Crystals of two elements compared by mean nearest-neighbour distance and formation energy

We calculated the mean nearest-neighbour distance and formation energy of 15 crystals of two elements with PET-OMAD-S, running the calculations in UPET. The table gathers the results. The mean atomic mass was not calculated in the usual sense. You can get it from the formula alone.

| crystal | mean nearest-neighbour distance (Å) | formation energy (eV/atom) | mean atomic mass (u) |
|---|---|---|---|
| Au8S (F-43m) | 2.589 | 0.31 | 178.6 |
| NbPt (R-3m) | 2.824 | -0.35 | 144.0 |
| TaMo (CsCl type) | 2.767 | -0.17 | 138.4 |
| SbTe (NiAs type) | 3.134 | 0.07 | 124.7 |
| BaPd (Cmcm) | 3.033 | -0.48 | 121.9 |
| MgPb (C2/m) | 3.132 | -0.08 | 115.8 |
| HfN (rock salt) | 2.248 | -1.94 | 96.2 |
| WP2 (Pa-3) | 2.314 | 0.36 | 81.9 |
| MgNb3 (Pm-3n) | 2.685 | 0.24 | 75.8 |
| PtN2 (Pa-3) | 1.633 | 0.19 | 74.4 |
| AlIn (Imma) | 3.024 | 0.17 | 70.9 |
| LiAg (R-3m) | 2.768 | -0.14 | 57.4 |
| MgZn2 (C2/c) | 2.751 | -0.04 | 51.7 |
| SrSi2 (P6/mmm) | 2.676 | -0.41 | 47.9 |
| SrLi3 (Fm-3m) | 3.358 | 0.07 | 27.1 |

Plotting formation energy against mean nearest-neighbour distance for these crystals would give no clear trend. For formation energy, the table runs from -1.94 eV/atom for HfN up to 0.36 eV/atom for WP2.